Crystals that contain caesium: calculated minimum direct gap, effective electron mass and effective hole mass

This section collects the minimum direct gap, effective electron mass and effective hole mass of 6 crystals that contain caesium. Every value was obtained from PBEsol+D3(BJ) calculations carried out in SIESTA.

| crystal | structure | minimum direct gap (eV) | electron mass (mₑ) | hole mass (mₑ) |
|---|---|---|---|---|
| Cs2LiBiCl6 | P4/mmm | 0.93 | 0.211 | 2.11 |
| CsLiSnN2 | P-4m2 | 0.88 | 0.216 | 1.41 |
| Cs2InBiF6 | Fm-3m | 1.58 | 0.380 | 0.27 |
| Cs2AgBiF6 | Fm-3m | 3.30 | 0.730 | 0.76 |
| Cs2CuBiF6 | Fm-3m | 1.49 | 0.925 | 1.04 |
| Cs2NaBiF6 | Fm-3m | 5.20 | 1.520 | 5.46 |

Sorting the crystals by effective electron mass reveals a general tendency for the minimum direct gap to be larger where the effective electron mass is larger. The trend does not hold for every pair. For CsLiSnN2 the effective electron mass is 0.216 mₑ, larger than the 0.211 mₑ of Cs2LiBiCl6, but the minimum direct gap of CsLiSnN2 is 0.88 eV, which is smaller than the 0.93 eV found for Cs2LiBiCl6. The minimum direct gap ranges from 0.88 eV for CsLiSnN2 to 5.20 eV for Cs2NaBiF6.